The table lists density of states near the Fermi level and mean nearest-neighbour distance for 9 crystals that contain sulfur. All values are calculated with rev-vdW-DF2 in VASP.

| crystal | structure | DOS within 0.2 eV of the Fermi level (states/eV per atom) | mean nearest-neighbour distance (Å) |
|---|---|---|---|
| Ga2Pb2S5 | P-3m1 | 0.07 | 2.6485 |
| Ge3Se4S2 | P-3m1 | 0.24 | 2.5351 |
| ZrWSeS3 | P3m1 | 0.29 | 2.5156 |
| ZnSnS2 | P4mm | 0.18 | 2.5101 |
| TiSeS | P-3m1 | 0.30 | 2.4882 |
| MoS2 | CdI2 type | 0.42 | 2.4259 |
| PtReS4 | P2/m | 0.55 | 2.3939 |
| NiSbS3 | C2/m | 0.46 | 2.3569 |
| VS2 | P6_3mc | 0.73 | 2.3424 |

Crystals with a higher density of states near the Fermi level mostly have a smaller mean nearest-neighbour distance. An exception is Ge3Se4S2: its density of states near the Fermi level is higher than that of ZnSnS2 (0.24 states/eV per atom against 0.18 states/eV per atom), yet its mean nearest-neighbour distance is larger (2.5351 Å against 2.5101 Å). Density of states near the Fermi level ranges from 0.07 states/eV per atom for Ga2Pb2S5 to 0.73 states/eV per atom for VS2.